### Point defects in crystals that contain boron: calculated change in volume per atom and distance to the site's neighbours

Each row of the table below is one of 11 point defects in crystals that contain boron. The columns give the change in volume per atom and distance to the site's neighbours, which we calculated with PBE in the unnamed plane-wave code.

| crystal | crystal structure | defect | change in volume (%) | mean distance to neighbours (Å) |
|---|---|---|---|---|
| GaInBAs3 | P3m1 | Se-doped, cell of 24 atoms | 5.863 | 2.8083 |
| AlBSb2 | R3m | Ge-doped, cell of 28 atoms | 3.719 | 2.7804 |
| Re7B3 | P6_3mc | 16.7% S | 2.655 | 2.3215 |
| HfB2 | P6/mmm | La-doped, cell of 54 atoms | 2.415 | 2.6166 |
| BAs | zinc blende | Ge-doped, cell of 54 atoms | 2.179 | 2.3373 |
| B2Te5 | I4/m | 25% Zn | 0.272 | 2.6216 |
| Mo3B2 | P4/mbm | C-doped, cell of 30 atoms | -0.411 | 1.9413 |
| TaZnB4 | Pmmm | 12.5% C | -0.450 | 1.6863 |
| LuRuB4 | Pbam | 6.25% C | -0.718 | 1.7417 |
| ZrB2 | P6/mmm | C-doped, cell of 24 atoms | -0.982 | 1.7904 |
| AlBP2 | P3m1 | Zn-doped, cell of 36 atoms | -1.021 | 2.2927 |

The change in volume per atom was largest for Se-doped GaInBAs3 at 5.863 % and smallest for Zn-doped AlBP2 at -1.021 %. The distance to the site's neighbours and the change in volume per atom tended to move together. Crystals whose distance to the site's neighbours was larger mostly had a change in volume per atom that was larger. The trend breaks for B2Te5 with 25% Zn and Re7B3 with 16.7% S. Although the distance to the site's neighbours of B2Te5 with 25% Zn is larger (2.6216 Å, compared with 2.3215 Å for Re7B3 with 16.7% S), the change in volume per atom of B2Te5 with 25% Zn is smaller (0.272 %, compared with 2.655 %). We found a further exception when we compared Zn-doped AlBP2 with TaZnB4 with 12.5% C. The distance to the site's neighbours of Zn-doped AlBP2 was larger, at 2.2927 Å against 1.6863 Å, while its change in volume per atom was smaller, at -1.021 % against -0.450 %.